## Crystals of three elements, isotopically pure lattice thermal conductivity at 300 K, minimum optical phonon frequency and band gap

For 12 crystals of three elements, the table gives the isotopically pure lattice thermal conductivity at 300 K, minimum optical phonon frequency and band gap as calculated with r2SCAN in the unnamed plane-wave code.

```
crystal           structure  lattice thermal conductivity at 300 K, single isotopes (W/(m K))  min. optical phonon at Γ (cm⁻¹)  band gap (eV)
Al2Ga3N5               Imm2                                                               103                            136.7            2.9
SiGe3O8                Pmmm                                                                39                            148.6            3.2
Si3SnO8                Cmmm                                                                24                            190.9            4.4
Si5Sn2Pb               Cmm2                                                                18                             48.2            0.0
CdPbP2                I-42d                                                                17                             50.1            0.0
CdZnS2                I-42d                                                                11                             65.2            2.0
Hf3GeO8                Pmmm                                                                11                             57.8            2.2
CuPS                   Pnma                                                                10                             57.4            0.0
AuSi2P3                Imm2                                                                 9                             41.3            0.0
RbZnF3     cubic perovskite                                                                 4                            124.4            4.7
Cd3HgSe4               P3m1                                                                 2                             21.4            0.5
Cd3Hg2Te5               R3m                                                                 1                             17.7            0.3
```

In the table, Al2Ga3N5 has the highest isotopically pure lattice thermal conductivity at 300 K, at 103 W/(m K), and Cd3Hg2Te5 has the lowest isotopically pure lattice thermal conductivity at 300 K, at 1 W/(m K). The isotopically pure lattice thermal conductivity at 300 K and the minimum optical phonon frequency tend to rise together. Compare Si5Sn2Pb with RbZnF3: the isotopically pure lattice thermal conductivity at 300 K is 18 W/(m K) and 4 W/(m K), so Si5Sn2Pb has the higher isotopically pure lattice thermal conductivity at 300 K. The minimum optical phonon frequency of Si5Sn2Pb (48.2 cm⁻¹) is nevertheless lower than that of RbZnF3 (124.4 cm⁻¹).